The following table holds 10 crystals that contain aluminium. For each of them the mean nearest-neighbour distance and c-axis Drude plasma energy were calculated with r2SCAN, and the program used was the unnamed code.

| crystal | structure | mean nearest-neighbour distance (Å) | c-axis Drude plasma energy (eV) |
|---|---|---|---|
| AlCo2W | P4/mmm | 2.4756 | 4.500 |
| AlNiRh | P3m1 | 2.4659 | 3.652 |
| Al4Ag | I4/mmm | 2.8153 | 7.364 |
| AlCu3 | P4/mmm | 2.5556 | 8.842 |
| Ta2Al3Co | R-3m | 2.5921 | 3.568 |
| Al2NiPt | P4/mmm | 2.5372 | 6.890 |
| Al3NiIrRu | P4mm | 2.5327 | 4.017 |
| LaAl2Ga2 | P-3m1 | 2.6886 | 4.492 |
| TaAl4W | P4/mmm | 2.7041 | 3.242 |
| Al3Pt2 | P-3m1 | 2.5124 | 4.292 |

The mean nearest-neighbour distance ranges from 2.4659 Å for AlNiRh up to 2.8153 Å for Al4Ag. We find no clear connection between the c-axis Drude plasma energy and the mean nearest-neighbour distance of these crystals.